**Crystals of space group C2/m: mean nearest-neighbour distance, density of states near the Fermi level and formation energy**

This section reports calculated values of the mean nearest-neighbour distance, density of states near the Fermi level and formation energy for 11 crystals of space group C2/m. All calculations were carried out in GPAW 26.7.0 at the PBE+D3(BJ) level.

| crystal | mean nearest-neighbour distance (Å) | DOS within 0.2 eV of the Fermi level (states/eV per atom) | formation energy (eV/atom) |
|---|---|---|---|
| VPtTe4 | 2.69 | 0.543 | -0.273 |
| GaSbTeSe2 | 2.71 | 0.310 | -0.245 |
| Ta2PdS6 | 2.40 | 0.143 | -0.965 |
| HfSnS4 | 2.55 | 0.068 | -1.067 |
| YCBr | 2.17 | 0.275 | -1.280 |
| TiSnS4 | 2.47 | 0.167 | -0.911 |
| TaWSe2S2 | 2.48 | 0.493 | -0.732 |
| PtSnSe4 | 2.56 | 0.135 | -0.372 |
| TaPtSe2S2 | 2.47 | 0.585 | -0.579 |
| VSn2S6 | 2.47 | 0.405 | -0.604 |
| AlSn | 2.81 | 0.511 | 0.123 |

Crystals with a larger mean nearest-neighbour distance tend to have a higher formation energy as well, although the relation is not strict. Against this tendency, HfSnS4 has a larger mean nearest-neighbour distance than TaPtSe2S2 (2.55 Å and 2.47 Å) but a lower formation energy (-1.067 eV/atom and -0.579 eV/atom).

Taken as a group, the 6 crystals that contain sulfur have a mean formation energy of -0.810 eV/atom, against -0.409 eV/atom for the rest of the table. The highest formation energy in the table belongs to AlSn (0.123 eV/atom), whereas the lowest formation energy is found for YCBr (-1.280 eV/atom).